Data on electron affinity and band gap for films with (11-20) faces

The table lists electron affinity and band gap for 12 films with (11-20) faces, calculated with HSEsol in the unnamed plane-wave code. All structures had been relaxed with PBE before these calculations.

| crystal | crystal structure | film | electron affinity (eV) | band gap (eV) |
|---|---|---|---|---|
| AlIn4Sb3As2(11-20) | R3m | 6.8 Å | 4.367 | 0.793 |
| AlGa2In2As5(11-20) | R3m | 4.2 Å | 3.483 | 2.269 |
| CdHgTeSe(11-20) | P3m1 | 11.4 Å | 4.281 | 1.451 |
| MgZn2O3(11-20) | P3m1 | 4.9 Å | 3.284 | 3.443 |
| Ga3SbAs2(11-20) | P3m1 | 6.3 Å | 4.537 | 0.762 |
| GaInAs2(11-20) | R3m | 6.3 Å | 4.449 | 0.916 |
| CsKPtBr3Cl3(11-20) | R3m | 3.7 Å | 4.230 | 3.187 |
| AlInO3(11-20) | R3m | 9.8 Å | 4.024 | 2.705 |
| LiGaTe2(11-20) | – | 11 Å, Te at the surface | 4.402 | 1.354 |
| Si3Sn(11-20) | R3m | 10.2 Å, H-capped | 3.417 | 1.537 |
| Al2Ga2InSb5(11-20) | R3m | 8.9 Å | 3.843 | 1.242 |
| Li5Ga5Te8Se2(11-20) | – | 11 Å, Se at the surface | 4.344 | 1.428 |

Across the table, the electron affinity ranges from 3.284 eV for MgZn2O3(11-20) to 4.537 eV for Ga3SbAs2(11-20). The table shows a tendency for the band gap to be smaller in crystals whose electron affinity is larger. An exception is CdHgTeSe(11-20): its electron affinity is larger than that of Al2Ga2InSb5(11-20) (4.281 eV against 3.843 eV), but its band gap is larger (1.451 eV against 1.242 eV). CsKPtBr3Cl3(11-20) and Si3Sn(11-20) also depart from the tendency. CsKPtBr3Cl3(11-20) has the larger electron affinity (4.230 eV vs. 3.417 eV) but the larger band gap (3.187 eV vs. 1.537 eV). Splitting the table into the 3 crystals that contain tellurium and the rest gives a mean electron affinity of 4.342 eV for the first group and 3.959 eV for the second.